### Minimum direct gap and formation energy in a set of crystals that contain mercury

The minimum direct gap and formation energy tabulated here were calculated for 9 crystals that contain mercury. The calculations used PBEsol+D3(BJ) and were run in GPAW.

| crystal | minimum direct gap (eV) | formation energy (eV/atom) |
|---|---|---|
| MgHgS2 (R3m) | 0.81 | -0.876 |
| AlHgAsSe (R3m) | 0.36 | -0.287 |
| CdHgS2 (R3m) | 0.19 | -0.468 |
| ZnHgS2 (P-4m2) | 0.57 | -0.557 |
| ZnCdHgTe3 (P3m1) | 0.24 | -0.206 |
| MgHgS2 (P-4m2) | 1.19 | -0.879 |
| BeHgS2 (R3m) | 0.85 | -0.588 |
| ZnHgS2 (R3m) | 0.44 | -0.537 |
| CdHgS2 (P-4m2) | 0.27 | -0.467 |

Crystals with a larger minimum direct gap tend, on the whole, to have a lower formation energy. An exception is AlHgAsSe compared with CdHgS2 (R3m): although the minimum direct gap of AlHgAsSe is larger (0.36 eV against 0.19 eV), its formation energy is higher (-0.287 eV/atom against -0.468 eV/atom).